Here we list elastic constant C11, elastic constant C33, Debye temperature and volume per atom for 8 crystals of three elements. The calculations used r2SCAN and were run in the unnamed code.

\begin{tabular}{lrrrr}
\hline
crystal & C11 (GPa) & C33 (GPa) & elastic Debye temperature (K) & volume per atom (Å³) \\
\hline
Al2CuPt (P3m1) & 189 & 275.1 & 315 & 14.437 \\
Ge2SeS3 (R-3m) & 107 & 128.0 & 341 & 20.483 \\
Ga3AlAs4 (P-4m2) & 145 & 116.8 & 361 & 22.784 \\
Ti3Co4Cu (R-3m) & 309 & 325.7 & 362 & 12.156 \\
SiGeO4 (I-4) & 73 & 70.7 & 382 & 15.258 \\
Mg2Ni3N (R-3m) & 240 & 243.9 & 451 & 11.475 \\
ZrVC2 (P4/mmm) & 487 & 546.7 & 800 & 11.097 \\
Sc3AlN4 (R-3m) & 450 & 491.8 & 914 & 10.597 \\
\hline
\end{tabular}

The largest volume per atom belongs to Ga3AlAs4 (22.784 Å³). The smallest volume per atom belongs to Sc3AlN4 (10.597 Å³). The table shows a trend. Where the volume per atom is larger, the elastic constant C11 is mostly lower. One exception is Ga3AlAs4. It has a larger volume per atom than SiGeO4 (22.784 Å³ against 15.258 Å³), but its elastic constant C11 is higher (145 GPa against 73 GPa).